## Crystals of space group P3m1 compared by density, volume per atom and band gap

Calculated values only: density, volume per atom and band gap of 8 crystals of space group P3m1, obtained with VASP at the N12 level. Whether each crystal can actually be made is not settled by these calculations. Some are only on paper.

```
crystal,density (g/cm³),volume per atom (Å³),band gap (eV)
Ti2NbSiC4,4.516,12.171,0.0
Rb2KTaNb2O9,6.086,13.111,2.6
Rb2KNb3O9,5.293,13.235,2.7
Hf2NbSiC4,8.094,13.489,0.0
Zr2NbSiC4,5.302,13.761,0.0
CdSnPbS3,6.366,23.236,0.6
AlGaInAs3,4.985,24.220,0.3
AlGaInSb3,5.211,30.634,0.0
```

At 30.634 Å³, the volume per atom of AlGaInSb3 is the largest in the set, while Ti2NbSiC4 sits at the bottom with 12.171 Å³. No clear relation between volume per atom and band gap shows up in this table. For Rb2KNb3O9 the volume per atom is 13.235 Å³ and for Hf2NbSiC4 it is 13.489 Å³, nearly equal. The band gap, however, is 2.7 eV for Rb2KNb3O9 and 0.0 eV for Hf2NbSiC4.